Calculated density and volume per atom of crystals that contain hafnium

Below are 7 crystals that contain hafnium. Their density and volume per atom were calculated using PBEsol as implemented in the unnamed plane-wave code. The mean atomic mass follows from the formula alone and needs no calculation.

```
crystal                    density (g/cm³)  volume per atom (Å³)  mean atomic mass (u)
SrHfO3 (Imma)                          7.7                 13.51                  62.8
HfO2 (Pbca)                           10.6                 10.95                  70.2
SrHfO3 (cubic perovskite)              7.5                 13.85                  62.8
HfSi3 (Cu3Au type)                     7.2                 15.18                  65.7
Y2Hf3O9 (P1)                           8.4                 12.13                  61.2
HfH3 (R-3c)                            9.1                  8.33                  45.4
HfVF6 (Fm-3m)                          4.2                 16.90                  42.9
```

The density generally runs against the volume per atom: where one is larger, the other is usually lower. The tendency does not hold for HfO2 against HfH3: the volume per atom is larger for HfO2 (10.95 Å³ against 8.33 Å³), whereas its density is higher (10.6 g/cm³ against 9.1 g/cm³). Heavier atoms explain it: HfO2 averages 70.2 u per atom and HfH3 only 45.4 u, so HfO2 is denser in spite of its larger volume per atom. The highest density belongs to HfO2 (10.6 g/cm³), the lowest density to HfVF6 (4.2 g/cm³). Splitting the table, the 4 crystals that contain oxygen give a mean density of 8.6 g/cm³, the remainder 6.8 g/cm³.